All 17 crystals of space group R-3m in the table were run with PET-OMat-S in UPET, and the columns give formation energy and mean nearest-neighbour distance.

| crystal | formation energy (eV/atom) | mean nearest-neighbour distance (Å) |
|---|---|---|
| AlPb | 0.2923 | 3.25 |
| ZrCu | 0.1396 | 2.82 |
| Na6SeC | 0.1373 | 2.68 |
| Ni6Pt | 0.0350 | 2.48 |
| In2SbP | 0.0223 | 2.86 |
| Al3Cu4 | −0.0052 | 2.58 |
| NbMo3 | −0.0597 | 2.77 |
| Mo2SiC | −0.1061 | 2.27 |
| AlCu | −0.1347 | 2.60 |
| In2TeS | −0.3289 | 2.96 |
| Li2Mg4NiPt | −0.3781 | 2.74 |
| InBiSe2 | −0.3939 | 3.05 |
| PtSn3S8 | −0.3999 | 2.49 |
| NaBiS2 | −0.7493 | 2.88 |
| Ta2N | −0.7636 | 2.19 |
| Si5GeN8 | −0.8051 | 1.83 |
| LiScTe2 | −1.1850 | 2.96 |

AlPb has the largest mean nearest-neighbour distance here (3.25 Å), and Si5GeN8 the smallest (1.83 Å). For these crystals, knowing the mean nearest-neighbour distance tells you little about the formation energy.